### Calculated band gaps for a set of crystals that contain chlorine

The table below lists the band gaps of 15 crystals that contain chlorine, calculated with WC in GPAW. The structures were not relaxed with the method used for these calculations. They come from an earlier relaxation with PBEsol. The mean atomic mass is not a calculated result. It follows directly from the chemical formula.

| crystal | mean atomic mass (u) | band gap (eV) |
|---|---|---|
| KCl (CsCl type) | 37.3 | 4.9 |
| GaCl2 (Pnna) | 46.9 | 3.5 |
| MgZnAsCl (P3m1) | 50.0 | 0.0 |
| KSn2PCl6 (P4/mmm) | 52.0 | 0.0 |
| CsMgCl3 (R-3m) | 52.7 | 5.0 |
| CsKInAgCl6 (F-43m) | 60.7 | 0.7 |
| CsKInAgCl6 (P4_2/mmc) | 60.7 | 0.7 |
| CsKInAgCl6 (P4/nmm) | 60.7 | 0.7 |
| BaSrCl4 (P4/mmm) | 61.1 | 5.1 |
| CdSnPbCl6 (P312) | 72.3 | 1.7 |
| Ba2SrPbI2Cl2F4 (Pm) | 80.8 | 3.8 |
| Ba2NCl (R-3m) | 81.0 | 0.9 |
| Ba2PCl (R-3m) | 85.3 | 1.0 |
| PbCl2 (Pnma) | 92.7 | 3.7 |
| Ba2AsCl (R-3m) | 96.3 | 1.0 |

CsKInAgCl6 (F-43m) and BaSrCl4 have nearly the same mean atomic mass (60.7 u and 61.1 u), but their band gap differs clearly: 0.7 eV against 5.1 eV. Across the table, the band gap does not follow the mean atomic mass in any obvious way. For the other crystals the mean band gap is 2.5 eV, whereas the 3 crystals that contain indium average 0.7 eV.